This entry records distance to the site's neighbours and change in volume per atom of 11 point defects in crystals that contain arsenic. The values were calculated with MACE-MPA-0, using MACE 0.3.16.

\begin{tabular}{lrrrr}
\hline
crystal & crystal structure & defect & mean distance to neighbours (Å) & change in volume (\%) \\
\hline
In2AsP & P-4m2 & 25\% Sn & 2.754 & 2.69 \\
SrFe2As2 & I4/mmm & 10\% Sn & 2.504 & 2.12 \\
AlTlAsP & Pmm2 & Si-doped, cell of 32 atoms & 2.531 & 0.60 \\
Li2NbAsO6 & R3 & Mo-doped, cell of 40 atoms & 1.962 & 0.00 \\
Al5InAs6 & P-3m1 & Si-doped, cell of 36 atoms & 2.638 & -0.01 \\
Ca2Be4As3P & Cm & Se-doped, cell of 50 atoms & 2.471 & -0.03 \\
ZrAs & P6\_3/mmc & Si-doped, cell of 32 atoms & 2.649 & -0.05 \\
AlIn4As5 & I-4m2 & 25\% Mg & 2.646 & -0.20 \\
Ga2In4As5P & P3m1 & Si-doped, cell of 36 atoms & 2.561 & -0.31 \\
Cu2AuAsS4 & P-42m & P-doped, cell of 32 atoms & 2.109 & -0.34 \\
Al4SbAs3 & P-42m & 12.5\% Si, +1.5\% biaxial strain in the (001) plane & 2.507 & -1.11 \\
\hline
\end{tabular}

At the top of the range in distance to the site's neighbours stood In2AsP with 25% Sn with 2.754 Å, and at the bottom Mo-doped Li2NbAsO6 with 1.962 Å. Sorting by distance to the site's neighbours gave no clear order in change in volume per atom. Averaged over the 4 crystals that contain indium, the distance to the site's neighbours was 2.650 Å. For the rest it was 2.390 Å. The distance to the site's neighbours was almost equal for SrFe2As2 with 10% Sn and Al4SbAs3 with 12.5% Si, at 2.504 Å and 2.507 Å, while the change in volume per atom differed clearly, at 2.12 % and -1.11 %.